**Crystals that contain yttrium: band gaps**

Below are band gaps for 7 crystals that contain yttrium. They come from calculations with PBEsol, carried out in GPAW. All structures had first been relaxed using PBE. The mean atomic mass needs no calculation, since it follows from the formula of each crystal. Band gaps calculated with PBEsol are usually smaller than measured ones.

| crystal | structure | band gap (eV) | mean atomic mass (u) |
|---|---|---|---|
| LaLu2YO6 | R32 | 3.3 | 67 |
| YTaO4 | I4_1md | 3.3 | 56 |
| La2YAlO6 | P4/mmm | 1.8 | 49 |
| Y2TaNbO8 | C222 | 2.1 | 48 |
| YAlInN3 | Cm | 1.2 | 45 |
| YAl2BiO6 | R32 | 2.5 | 45 |
| YSc2GaN4 | P4mm | 0.3 | 38 |

In most pairs of crystals, the one with the higher mean atomic mass also has the larger band gap. For La2YAlO6 and YAl2BiO6 the order is different: La2YAlO6 has the higher mean atomic mass (49 u versus 45 u), while its band gap (1.8 eV) is smaller than that of YAl2BiO6 (2.5 eV).